**Crystals of space group P-6m2 that contain tin: densities of states near the Fermi level**

For 10 crystals of space group P-6m2 that contain tin, I give the densities of states near the Fermi level below. These are calculated values, obtained with PBEsol as implemented in FLEUR. The geometries come from an earlier relaxation with PBE. The mean atomic mass needs no calculation. It is fixed by the formula.

| crystal | mean atomic mass (u) | DOS within 0.2 eV of the Fermi level (states/eV per atom) |
|---|---|---|
| Ta6GaSn | 159.3 | 1.196 |
| CuAuSn2 | 124.5 | 0.360 |
| Ta3Mn3Sn2 | 118.1 | 0.900 |
| InCuSn2 | 103.9 | 0.474 |
| CuAgSn2 | 102.2 | 0.381 |
| CoCuSn2 | 90.0 | 0.774 |
| NiCuSn2 | 89.9 | 0.402 |
| CdCu2Sn | 89.6 | 0.470 |
| Zr3Mn3Sn2 | 84.5 | 0.964 |
| Sc3Mn3Sn2 | 67.1 | 0.837 |

The mean atomic mass does not follow the density of states near the Fermi level in any clear way here. The highest density of states near the Fermi level in the table belongs to Ta6GaSn, at 1.196 states/eV per atom, and the lowest to CuAuSn2, at 0.360 states/eV per atom. The crystals that contain copper, 6 in number, average 0.477 states/eV per atom in density of states near the Fermi level, while the rest average 0.974 states/eV per atom.